# Calculated longitudinal speed of sound, transverse speed of sound and Poisson's ratio of crystals that contain selenium

For 9 crystals that contain selenium, the longitudinal speed of sound, transverse speed of sound and Poisson's ratio were calculated with PBE+D3(BJ), using the unnamed plane-wave code, and are summarised in the table. The mean atomic mass follows directly from the formula of each crystal and is not a calculated result.

| crystal | structure | longitudinal speed of sound (km/s) | transverse speed of sound (km/s) | Poisson's ratio | mean atomic mass (u) |
|---|---|---|---|---|---|
| FeSe2 | Pnnm | 6.008 | 3.7 | 0.20 | 71 |
| NaAsSe2 | R-3m | 4.281 | 2.5 | 0.24 | 64 |
| CdSe | rock salt | 3.961 | 2.1 | 0.30 | 96 |
| PtTeSe | P3m1 | 3.579 | 2.0 | 0.27 | 134 |
| NaBiSe2 | R-3m | 3.415 | 2.0 | 0.25 | 97 |
| TeSe3 | P3_121 | 2.962 | 1.7 | 0.26 | 91 |
| CdSe | NiAs type | 3.527 | 1.4 | 0.40 | 96 |
| HgSe | zinc blende | 2.871 | 1.3 | 0.38 | 140 |
| HgSe | wurtzite | 2.848 | 1.2 | 0.39 | 140 |

A higher transverse speed of sound mostly goes with a lower Poisson's ratio. An exception is seen for CdSe (rock salt) and TeSe3: CdSe (rock salt) has the higher transverse speed of sound of the two (2.1 km/s against 1.7 km/s), yet its Poisson's ratio is higher (0.30 against 0.26).